Results for heat capacity at 300 K, transverse speed of sound, maximum zone-centre phonon frequency without LO shift and minimum optical phonon frequency of crystals that contain cobalt

This table contains 10 crystals that contain cobalt. Their heat capacity at 300 K, transverse speed of sound, maximum zone-centre phonon frequency without LO shift and minimum optical phonon frequency were computed in UPET 0.3.1 with PET-OMAD-S.

```
crystal    structure  isobaric heat capacity at 300 K (J/(K·mol of atoms))  transverse speed of sound (km/s)  max. phonon at Γ, no LO shift (cm⁻¹)  min. optical phonon at Γ (cm⁻¹)
CoB             Pnma                                                 17.83                             4.597                                 716.7                              209
CoSi           P2_13                                                 21.50                             4.183                                 435.2                              186
YCo2Si2       I4/mmm                                                 21.79                             4.018                                 415.0                              175
CoAsS          P2_13                                                 21.91                             3.958                                 389.9                              152
Co4Si3Ge          R3                                                 22.08                             3.808                                 420.8                              172
Al3CoNiRu       P4mm                                                 22.27                             3.745                                 380.9                              138
CoW2B2          Immm                                                 19.74                             3.705                                 628.4                              172
CoRuSi2       P4/mmm                                                 22.81                             3.526                                 472.0                              128
HfCo2Si2      I4/mmm                                                 21.51                             3.388                                 527.3                              139
CoBi       NiAs type                                                 24.50                             2.131                                 223.1                              108
```

The highest heat capacity at 300 K in the table is found for CoBi (24.50 J/(K·mol of atoms)), the lowest for CoB (17.83 J/(K·mol of atoms)). A tendency is seen for the minimum optical phonon frequency to fall as the heat capacity at 300 K rises: a higher heat capacity at 300 K mostly goes with a lower minimum optical phonon frequency. Against the trend, a higher heat capacity at 300 K is found for Co4Si3Ge than for HfCo2Si2 (22.08 J/(K·mol of atoms) and 21.51 J/(K·mol of atoms)), whereas the minimum optical phonon frequency of Co4Si3Ge is higher: 172 cm⁻¹, compared with 139 cm⁻¹. The heat capacity at 300 K of CoSi, 21.50 J/(K·mol of atoms), is close to that of HfCo2Si2, 21.51 J/(K·mol of atoms). The minimum optical phonon frequency, however, is 186 cm⁻¹ for CoSi and 139 cm⁻¹ for HfCo2Si2.